Calculated surface energy and mean nearest-neighbour distance of films that contain tellurium

UPET 0.3.1 calculations with PET-OMat-S gave the surface energy and mean nearest-neighbour distance of the 10 films that contain tellurium in the table.

| crystal | crystal structure | film | surface energy (J/m²) | mean nearest-neighbour distance (Å) |
|---|---|---|---|---|
| KNaTe(001) | Pnma | 18.8 Å | 0.261 | 3.230 |
| PbTe(110) | rock salt | 4.6 Å | 0.152 | 3.063 |
| SnPb2TeSe2(010) | Immm | 19.6 Å | 0.318 | 3.010 |
| MgTe(10-10) | NiAs type | 7.3 Å | 0.347 | 2.935 |
| PdTe(10-10) | NiAs type | 10.8 Å | 0.375 | 2.771 |
| Cd4Te2SeS(11-20) | R3m | 8.8 Å | 0.181 | 2.666 |
| ZnTe(11-20) | P6_422 | 5.0 Å | 0.288 | 2.610 |
| InCuTe2(110) | I-42d | 4.5 Å | 0.260 | 2.608 |
| Hg5Te2S3(11-20) | R3m | 6.6 Å | 0.093 | 2.592 |
| PdTeSe(010) | C2/m | 4.0 Å | 0.319 | 2.515 |

A plot of surface energy against mean nearest-neighbour distance for these crystals would show scatter rather than a trend. Close in mean nearest-neighbour distance (2.608 Å, 2.592 Å), InCuTe2(110) and Hg5Te2S3(11-20) are clearly apart in surface energy (0.260 J/m², 0.093 J/m²).